## Table of mean nearest-neighbour distance and surface energy for films with (11-20) faces

Listed below are the mean nearest-neighbour distance and surface energy of 13 films with (11-20) faces, each computed at the PET-MAD-S 1.6 level with UPET.

| crystal | crystal structure | film | mean nearest-neighbour distance (Å) | surface energy (J/m²) |
|---|---|---|---|---|
| In4AuIr(11-20) | R-3m | 9.2 Å | 2.702 | 0.9 |
| NaCu4Sb2(11-20) | R-3m | 10.7 Å | 2.597 | 0.7 |
| GaInBiAs(11-20) | R3m | 6.7 Å | 2.567 | 0.5 |
| AlInP2(11-20) | R3m | 10.0 Å | 2.392 | 0.8 |
| GaAgO2(11-20) | R-3m | 9.0 Å | 1.958 | 1.1 |
| GaAs(11-20) | wurtzite | 4.0 Å | 2.403 | 0.5 |
| CdAg(11-20) | WC type | 7.5 Å | 2.850 | 0.9 |
| Ti4C3N(11-20) | R-3m | 7.6 Å | 2.064 | 3.8 |
| GaInAsN(11-20) | R3m | 3.8 Å | 2.039 | 0.6 |
| SiPbC2(11-20) | R3m | 6.8 Å | 1.829 | 0.4 |
| Cd4Te3Se(11-20) | R3m | 9.2 Å | 2.725 | 0.3 |
| Zn2Cd2HgS5(11-20) | R3m | 6.0 Å | 2.381 | 0.4 |
| MgCdS2(11-20) | R-3m | 3.8 Å | 2.412 | 0.6 |

Among these crystals, the mean nearest-neighbour distance reached its maximum of 2.850 Å for CdAg(11-20) and its minimum of 1.829 Å for SiPbC2(11-20). In this set of crystals, the surface energy varied without any apparent dependence on the mean nearest-neighbour distance. Although the mean nearest-neighbour distance of Ti4C3N(11-20) (2.064 Å) was close to that of GaInAsN(11-20) (2.039 Å), the surface energy differed markedly, at 3.8 J/m² against 0.6 J/m².